Point defects in crystals that contain germanium compared by maximum atomic spin moment, maximum gap near the Fermi level and change in volume per atom

The 12 point defects in crystals that contain germanium in this table are compared by maximum atomic spin moment, maximum gap near the Fermi level and change in volume per atom. The calculations used r2SCAN and were run in the unnamed plane-wave code.

| crystal | crystal structure | defect | max. spin moment of an atom (μB) | max. gap near the Fermi level (eV) | change in volume (%) |
|---|---|---|---|---|---|
| Si5GeN8 | Pm | 20% Ga | 0.402 | 3.77 | 4.8 |
| CaGe2O5 | Pbam | In-doped, cell of 32 atoms | 0.216 | 3.15 | 3.9 |
| MgGeO3 | R-3 | Au-doped, cell of 40 atoms | 0.500 | 2.05 | 2.7 |
| Ga4GeO8 | C2/m | P-doped, cell of 39 atoms | 0.442 | 1.23 | 2.2 |
| Si3Ge2SnN8 | Pm | Al-doped, cell of 28 atoms | 0.230 | 2.70 | 2.0 |
| Ge3N4 | I-43d | C-doped, cell of 28 atoms | 0.463 | 1.62 | 1.1 |
| Li2GeO3 | Cmc2_1 | N-doped, cell of 36 atoms | 0.578 | 1.82 | 0.9 |
| In2Ge2O7 | Fd-3m | Ga-doped, cell of 44 atoms | 0.075 | 1.94 | 0.7 |
| GeO2 | P3_121 | Mn-doped, cell of 27 atoms | 2.424 | 1.33 | 0.6 |
| Ge | diamond | Mo-doped, cell of 54 atoms | 1.523 | 0.35 | 0.4 |
| SiGeSn2O8 | Cmm2 | Nb-doped, cell of 48 atoms | 0.451 | 1.91 | 0.0 |
| GeS2 | Fdd2 | B-doped, cell of 36 atoms | 0.180 | 2.42 | -0.6 |

The maximum gap near the Fermi level ranges from 0.35 eV for Mo-doped Ge to 3.77 eV for Si5GeN8 with 20% Ga. Sorted by maximum atomic spin moment, the crystals fall roughly into the reverse order by maximum gap near the Fermi level. A larger maximum atomic spin moment usually comes with a smaller maximum gap near the Fermi level. Compare Si5GeN8 with 20% Ga (maximum atomic spin moment 0.402 μB, maximum gap near the Fermi level 3.77 eV) with Ga-doped In2Ge2O7 (maximum atomic spin moment 0.075 μB, maximum gap near the Fermi level 1.94 eV). The maximum atomic spin moment is larger for Si5GeN8 with 20% Ga, but the maximum gap near the Fermi level is larger, contrary to the tendency. The mean maximum gap near the Fermi level is 2.79 eV for the 3 crystals that contain silicon and 1.77 eV for all others.